## Crystals that contain sulfur and their band gaps

For 11 crystals that contain sulfur we calculated the band gaps with r2SCAN+rVV10 in VASP 6.6.1, and the table collects those values. The structures weren't relaxed again. They had been relaxed with PBEsol before. The mean atomic mass column is just worked out from the formula of each crystal.

```
crystal            mean atomic mass (u)  band gap (eV)
Ni6SiS2 (I4mm)                    49.37          0.000
MnS (NiAs type)                   43.50          0.000
NaTiS2 (R-3m)                     33.74          0.000
La2AlFeS6 (Fm-3m)                 55.30          0.000
NaS3N (R-3c)                      26.64          0.000
Sn2TeS3 (R-3m)                    76.87          0.177
PbS (rock salt)                  119.63          0.498
Au8SO3 (P-42m)                   137.98          0.729
Sn2SeS3 (R-3m)                    68.76          0.965
MgCd5S6 (P31m)                    64.89          1.973
La8Se3S5O4 (P1)                   78.62          2.496
```

If you sort by band gap, you'll see that the mean atomic mass mostly goes up along with it, so a larger band gap tends to come with a higher mean atomic mass. If you compare MgCd5S6 with PbS, it goes against the trend. MgCd5S6 has the larger band gap (1.973 eV against 0.498 eV), and still its mean atomic mass (64.89 u) is lower than that of PbS (119.63 u). Going by the trend, La8Se3S5O4 has the larger band gap, 2.496 eV against 0.729 eV for Au8SO3, so one would expect the usual ordering in mean atomic mass. It does not hold here either, since 78.62 u for La8Se3S5O4 is lower than 137.98 u for Au8SO3.